## Table: elastic constant C33 and volume per atom of crystals that contain zirconium

This table holds the calculated elastic constant C33 and volume per atom of 9 crystals that contain zirconium. The calculations were done in SevenNet at the SevenNet-0+D3(BJ) level. Unlike the other columns, the mean atomic mass is simply worked out from the formula.

```
crystal      structure  C33 (GPa)  mean atomic mass (u)  volume per atom (Å³)
Ba3ZrHf2O9       P-3m1      283.8                  66.9                 14.78
ZrHfO4           I-4m2      213.5                  55.6                 14.39
Sc4Zr2TiO12        R-3      177.5                  31.7                 11.63
ZrHf2SnS8        I-42m      142.6                  68.6                 20.20
Zr2HfTiSe8       I-42m      122.1                  86.7                 22.69
ZrPbI2O2          P4mm       43.1                  97.4                 22.88
ZrSe2        CdI2 type       39.5                  83.1                 24.24
ZrHfSe4          I-4m2       36.6                  97.6                 25.16
SrZrI2O2          P4mm       34.3                  77.4                 22.63
```

In most cases, the crystal with the larger volume per atom has the lower elastic constant C33. This does not hold for Ba3ZrHf2O9 and Sc4Zr2TiO12. The volume per atom of Ba3ZrHf2O9 is larger (14.78 Å³ against 11.63 Å³), but its elastic constant C33 of 283.8 GPa is higher than the 177.5 GPa of Sc4Zr2TiO12. Bear in mind that some of these crystals exist only on paper, and calculations like these don't show which ones can be made.